**Table of volume per atom, density and formation energy for crystals of space group Cmm2**

Calculated volume per atom, density and formation energy are given for 7 crystals of space group Cmm2. The calculations used PBE and were run in CP2K 2026.2. The column of mean atomic mass is included for reference and is determined by composition alone.

| crystal | volume per atom (Å³) | density (g/cm³) | formation energy (eV/atom) | mean atomic mass (u) |
|---|---|---|---|---|
| ZrSi2GeO8 | 9.78 | 4.925 | −2.357 | 29 |
| WMoO6 | 14.38 | 5.423 | −2.074 | 47 |
| SiGePb2O8 | 11.80 | 7.543 | −1.280 | 54 |
| Ti2Ta2CN | 13.25 | 10.100 | −0.913 | 81 |
| Al5Cu4Rh3 | 14.07 | 6.862 | −0.208 | 58 |
| Al5Cu4Ir3 | 14.04 | 9.516 | −0.134 | 80 |
| Ta2Si2Ge3C | 16.65 | 8.080 | 0.230 | 81 |

The density ranges from 4.925 g/cm³ for ZrSi2GeO8 to 10.100 g/cm³ for Ti2Ta2CN. There is a tendency for the mean atomic mass to be higher in crystals whose density is higher, with some exceptions. SiGePb2O8 and Al5Cu4Rh3 do not follow this tendency. SiGePb2O8 has the higher density (7.543 g/cm³ against 6.862 g/cm³), but its mean atomic mass (54 u) is lower than that of Al5Cu4Rh3 (58 u). The volume per atom of Al5Cu4Rh3 is 14.07 Å³, against 11.80 Å³ for SiGePb2O8. This outweighs the heavier atoms of Al5Cu4Rh3, so Al5Cu4Rh3 is the less dense of the two, density being mean atomic mass over volume per atom. A mean density of 5.964 g/cm³ is found for the 3 crystals that contain oxygen, and one of 8.639 g/cm³ for the rest.